**Mean nearest-neighbour distance and maximum atomic spin moment of crystals that contain cobalt**

Each row is one of 11 crystals that contain cobalt. The columns give the mean nearest-neighbour distance and maximum atomic spin moment. These are calculated values, obtained with PBEsol in VASP.

```
crystal      structure  mean nearest-neighbour distance (Å)  max. spin moment of an atom (μB)
CoPb2TeO6        Fm-3m                                 2.13                              2.51
Ba2CoSi2O7     P-42_1m                                 1.83                              2.54
ZnAlFe2Co4      P4/nmm                                 2.42                              2.64
FeCo2Pd         P4/mmm                                 2.55                              2.77
LaZnCo3Ni        P-6m2                                 2.52                              1.23
Co4Ni3W          P-4m2                                 2.46                              1.83
TiAl3Co3W         R-3m                                 2.59                              0.36
Fe3Co8Pd          P2/m                                 2.44                              2.61
ZrCo3Ni3Si6       Cmm2                                 2.36                              0.11
LaScCoO4          I4mm                                 1.99                              0.91
FeCo3            P-3m1                                 2.43                              2.18
```

FeCo2Pd has the largest maximum atomic spin moment in the table, 2.77 μB. ZrCo3Ni3Si6 has the smallest maximum atomic spin moment, 0.11 μB. Knowing the maximum atomic spin moment of a crystal here does not help predict its mean nearest-neighbour distance. Of the crystals listed, 4 contain iron. On average their maximum atomic spin moment is 2.55 μB. The other crystals average 1.36 μB.